Reading a table of crystals of three elements: density and minimum optical phonon frequency

For this exercise we take 10 crystals of three elements and tabulate their density and minimum optical phonon frequency. Every value was calculated with PET-OMAD-S, using UPET.

| crystal | density (g/cm³) | min. optical phonon at Γ (cm⁻¹) |
|---|---|---|
| Ta4WC5 (C2/m) | 14.86 | −52.6 |
| AlAuS2 (I-42d) | 5.83 | −41.1 |
| In4Sb3As (Amm2) | 5.67 | 35.0 |
| AlIn4Sb5 (I-4m2) | 5.44 | 36.4 |
| BaClF (half-Heusler) | 4.01 | 72.4 |
| LiZrPt2 (Heusler) | 12.77 | 93.9 |
| Al2CuAg (P-3m1) | 5.58 | 106.7 |
| AlCuGe (half-Heusler) | 5.49 | 107.5 |
| Si2GeC (P-4m2) | 3.90 | 178.2 |
| LiAl2Cu (Heusler) | 3.87 | 180.5 |

The density and the minimum optical phonon frequency broadly move in opposite directions: the crystals with a higher density are, for the most part, those with a lower minimum optical phonon frequency. Compare LiZrPt2 with In4Sb3As: LiZrPt2 has the higher density, 12.77 g/cm³ as against 5.67 g/cm³, and yet its minimum optical phonon frequency (93.9 cm⁻¹) is higher than that of In4Sb3As (35.0 cm⁻¹). The highest density in the table belongs to Ta4WC5, at 14.86 g/cm³, and the lowest to LiAl2Cu, at 3.87 g/cm³. If any of the tabulated phonon frequencies is negative, we conclude that the structure is not stable in this form, since a negative value here represents an imaginary frequency.